**Band gap, ionisation energy and electron affinity in films that contain zinc**

The table lists the band gap, ionisation energy and electron affinity of 9 films that contain zinc, calculated with HSE06 in VASP. All structures were taken from an earlier relaxation with PBEsol.

```
crystal         crystal structure                     film  band gap (eV)  ionisation energy (eV)  electron affinity (eV)
ZnS(11-20)                    R3m                    3.8 Å          4.232                    6.92                    2.69
MgZnSe2(11-20)               P3m1                    4.1 Å          3.908                    6.88                    2.97
Mg5ZnO6(010)                 Cmmm                    6.3 Å          3.811                    5.54                    1.73
ZnWO4(001)                      –    7 Å, O at the surface          3.448                    8.75                    5.30
Zn2SeS(11-20)                 R3m                    7.8 Å          3.347                    6.52                    3.17
CdZnS2(11-20)                 R3m                    7.9 Å          3.143                    6.70                    3.55
ZnTe(110)             zinc blende                   17.2 Å          2.549                    5.63                    3.09
Zn5TeSeS3(100)               Imm2                    5.9 Å          2.226                    5.62                    3.40
Zn3TeS2(10-10)                  –  10 Å, Te at the surface          1.772                    4.79                    3.02
```

ZnWO4(001) has the highest ionisation energy in the table (8.75 eV), and Zn3TeS2(10-10) has the lowest ionisation energy (4.79 eV). Band gap and ionisation energy mostly change together, with larger band gaps going along with higher ionisation energies. Mg5ZnO6(010) and CdZnS2(11-20) go against this. Mg5ZnO6(010) has the larger band gap (3.811 eV against 3.143 eV), yet its ionisation energy, 5.54 eV, is lower than that of CdZnS2(11-20), 6.70 eV.